### Table of elastic constant C44, maximum zone-centre phonon frequency without LO shift, transverse speed of sound and density for crystals that contain tin

The table below lists the elastic constant C44, maximum zone-centre phonon frequency without LO shift, transverse speed of sound and density of 6 crystals that contain tin. All values were calculated with MACE-MPA-0+D3(BJ) in MACE 0.3.16.

```
crystal,C44 (GPa),"max. phonon at Γ, no LO shift (cm⁻¹)",transverse speed of sound (km/s),density (g/cm³)
Mg2SiSnO6 (R3),75.9,695,4.41,4.79
Li2SnTeO6 (R3),99.5,730,3.89,5.64
Si3Ge6SnPb2 (P31m),25.0,318,2.14,5.76
Cd2SiSnO6 (R3),26.8,669,2.70,6.55
CdSnO3 (R32),48.6,618,2.63,7.08
HfAl2SnO6 (P4/mmm),133.0,875,4.06,7.31
```

The highest maximum zone-centre phonon frequency without LO shift in the table was found for HfAl2SnO6, at 875 cm⁻¹, while the lowest maximum zone-centre phonon frequency without LO shift was that of Si3Ge6SnPb2, at 318 cm⁻¹. When the crystals were compared, those with a higher elastic constant C44 mostly also had a higher maximum zone-centre phonon frequency without LO shift. An exception to this was CdSnO3: its elastic constant C44 (48.6 GPa) was higher than that of Cd2SiSnO6 (26.8 GPa), but its maximum zone-centre phonon frequency without LO shift (618 cm⁻¹) was lower than that of Cd2SiSnO6 (669 cm⁻¹). The 3 crystals that contain silicon had a mean maximum zone-centre phonon frequency without LO shift of 561 cm⁻¹, while the mean for the remaining crystals was 741 cm⁻¹.